Here we have 13 films that contain tantalum, and for each one the table lists the surface energy and mean nearest-neighbour distance, which we calculated with MACE-MPA-0 in MACE.

```json
[
  {"crystal": "TaNO(001)", "crystal structure": "P2_1/c", "film": "10.3 Å", "surface energy (J/m²)": 1.398, "mean nearest-neighbour distance (Å)": 1.98},
  {"crystal": "HfTaSi(110)", "crystal structure": "Fmmm", "film": "6.7 Å", "surface energy (J/m²)": 2.067, "mean nearest-neighbour distance (Å)": 2.63},
  {"crystal": "TaNbSe8(100)", "crystal structure": "P422", "film": "11.8 Å", "surface energy (J/m²)": 0.058, "mean nearest-neighbour distance (Å)": 2.63},
  {"crystal": "TaWN2(11-20)", "crystal structure": "P3m1", "film": "7.7 Å", "surface energy (J/m²)": 1.035, "mean nearest-neighbour distance (Å)": 1.97},
  {"crystal": "TaNbN2(100)", "crystal structure": "Imm2", "film": "4.4 Å", "surface energy (J/m²)": 2.646, "mean nearest-neighbour distance (Å)": 2.09},
  {"crystal": "Ta2V(001)", "crystal structure": "Fmmm", "film": "13.3 Å", "surface energy (J/m²)": 2.303, "mean nearest-neighbour distance (Å)": 2.63},
  {"crystal": "TaSnS2(11-20)", "crystal structure": "P6_3/mmc", "film": "6.6 Å", "surface energy (J/m²)": 1.016, "mean nearest-neighbour distance (Å)": 2.50},
  {"crystal": "Ta2Co(101)", "crystal structure": "I4/mcm", "film": "9.5 Å", "surface energy (J/m²)": 2.555, "mean nearest-neighbour distance (Å)": 2.52},
  {"crystal": "HfTa2V2C5(010)", "crystal structure": "Imm2", "film": "6.6 Å", "surface energy (J/m²)": 1.864, "mean nearest-neighbour distance (Å)": 2.12},
  {"crystal": "Ta2N3(001)", "crystal structure": "Pnma", "film": "8.1 Å", "surface energy (J/m²)": 2.146, "mean nearest-neighbour distance (Å)": 1.97},
  {"crystal": "TaV(100)", "crystal structure": "Cmmm", "film": "8.0 Å", "surface energy (J/m²)": 2.519, "mean nearest-neighbour distance (Å)": 2.62},
  {"crystal": "TaMoC2(11-20)", "crystal structure": "P-6m2", "film": "7.4 Å", "surface energy (J/m²)": 2.837, "mean nearest-neighbour distance (Å)": 2.12},
  {"crystal": "ZrTa3C4(010)", "crystal structure": "P2_1/m", "film": "6.4 Å", "surface energy (J/m²)": 2.861, "mean nearest-neighbour distance (Å)": 2.12}
]
```

If you look at TaSnS2(11-20) and Ta2Co(101), the mean nearest-neighbour distance is close, 2.50 Å versus 2.52 Å, but the surface energy is 1.016 J/m² versus 2.555 J/m², which is a clear difference. So here the surface energy doesn't follow the mean nearest-neighbour distance in any obvious way.